Crystals of space group P3m1 that contain selenium: Poisson's ratio, lattice parameter a and Debye temperature

For 9 crystals of space group P3m1 that contain selenium, we calculated the Poisson's ratio, lattice parameter a and Debye temperature with PBE in the unnamed plane-wave code, and the results are listed in the table.

| crystal | Poisson's ratio | a (Å) | elastic Debye temperature (K) |
|---|---|---|---|
| CaTiSeO2 | 0.331 | 3.630 | 399.59 |
| Zn6TeSe5 | 0.293 | 4.102 | 254.49 |
| MgZnSe2 | 0.326 | 4.146 | 248.93 |
| Mg3Cd3Se5S | 0.348 | 4.290 | 213.10 |
| Cd6TeSe5 | 0.353 | 4.432 | 171.39 |
| ZnCd3Te2Se2 | 0.346 | 4.447 | 168.76 |
| Hg6TeSe5 | 0.355 | 4.471 | 138.77 |
| MgHgTeSe | 0.340 | 4.490 | 162.58 |
| CdHg2Te2Se | 0.341 | 4.602 | 142.64 |

- In most cases, going to a crystal with a higher Poisson's ratio brings a lower Debye temperature.
- A counterexample is Mg3Cd3Se5S, which has a higher Poisson's ratio than MgHgTeSe (0.348 against 0.340) and still a Debye temperature that is higher (213.10 K against 162.58 K).
- Here is a further case. Compare Cd6TeSe5, whose Poisson's ratio is 0.353, with CdHg2Te2Se, whose Poisson's ratio is 0.341. Although Cd6TeSe5 has the higher Poisson's ratio, its Debye temperature of 171.39 K is higher than the 142.64 K found for CdHg2Te2Se.